# Results for the band gap and volume per atom of crystals that contain magnesium

Using VASP and PBEsol, we determined the band gap and volume per atom of 13 crystals that contain magnesium. The table summarizes these results.

```
crystal	band gap (eV)	volume per atom (Å³)
MgCdAgSn (F-43m)	0.00	21.1
BaYMg4 (P-6m2)	0.00	28.5
Mg2InCuSe4 (Cm)	0.00	25.1
MgCu2SeS2 (I-4m2)	0.00	19.6
MgIn2As (Cm)	0.00	24.0
MgZn2Hg3Te6 (P3m1)	0.00	32.2
MgSn3 (Cmmm)	0.00	25.0
MgTi4NiO8 (F-43m)	0.00	10.5
MgSc4MnSe8 (F-43m)	0.52	24.0
Mg2Hg2Te3Se (Fmm2)	0.54	32.2
Mg2CdSnO4 (I4mm)	0.79	12.7
MgCd5S6 (P3m1)	1.28	24.4
LaYMgO4 (I4mm)	2.70	12.6
```

We found no systematic connection between the volume per atom and the band gap here.